### Crystals of space group Amm2: minimum direct gaps

What follows are calculated minimum direct gaps for 9 crystals of space group Amm2. I did the calculations in the unnamed plane-wave code at the PBE0 level. All structures had been relaxed with PBEsol first, and I used them as they were. I added the mean atomic mass for comparison, but it comes straight from the formula rather than from the calculations.

| crystal | mean atomic mass (u) | minimum direct gap (eV) |
|---|---|---|
| Zr2TiPb3O9 | 66 | 4.8 |
| Hf3SnO8 | 65 | 5.4 |
| Hf3TiO8 | 59 | 5.3 |
| Sr2ZrSnO6 | 48 | 5.5 |
| KLaZr2O6 | 46 | 5.9 |
| Sr2ZrTiO6 | 41 | 5.6 |
| Zr2TiGe3O9 | 39 | 4.7 |
| KLaTi2O6 | 37 | 4.4 |
| KScZr2O6 | 36 | 6.4 |

There is no pattern I can make out linking mean atomic mass to minimum direct gap for these crystals. The 5 crystals that contain titanium have a mean minimum direct gap of 5.0 eV. For the others it is 5.8 eV.